## Poisson's ratio, bulk modulus, elastic constant C11 and elastic constant C44 of crystals of three elements

Below you'll find 13 crystals of three elements with their Poisson's ratio, bulk modulus, elastic constant C11 and elastic constant C44. These are calculated values. The method was CHGNet 0.3.0, run in the chgnet package.

| crystal | Poisson's ratio | bulk modulus (GPa) | C11 (GPa) | C44 (GPa) |
|---|---|---|---|---|
| MgBe2N2 (P-3m1) | 0.27 | 178.19 | 305 | 96 |
| Li2SnO2 (P-3m1) | 0.31 | 82.18 | 118 | 51 |
| Cr3NiO6 (R3) | 0.32 | 137.32 | 219 | 67 |
| KSbO3 (R-3) | 0.33 | 69.54 | 129 | 23 |
| CsSnF3 (cubic perovskite) | 0.33 | 29.10 | 59 | 7 |
| TiNiO3 (R-3) | 0.33 | 147.09 | 246 | 56 |
| TiTaO4 (R-3m) | 0.36 | 254.76 | 352 | 124 |
| MnNiSb (half-Heusler) | 0.37 | 88.69 | 124 | 24 |
| MgRh2O4 (spinel) | 0.40 | 136.27 | 172 | 31 |
| HfRh3B (Pm-3m) | 0.41 | 222.37 | 312 | 29 |
| MoTeS (F-43m) | 0.43 | 22.02 | 24 | 6 |
| HgCdSe2 (P-4m2) | 0.45 | 41.90 | 54 | 3 |
| InCuTe2 (I-42d) | 0.48 | 41.21 | 44 | 3 |

- Crystals with a higher Poisson's ratio mostly have a lower elastic constant C44. It is a tendency, not a strict rule.
- Against this, TiTaO4 has a higher Poisson's ratio than Li2SnO2 (0.36 against 0.31). Its elastic constant C44, 124 GPa, is higher than that of Li2SnO2, 51 GPa.
- The highest Poisson's ratio belongs to InCuTe2, with 0.48. The lowest belongs to MgBe2N2, with 0.27.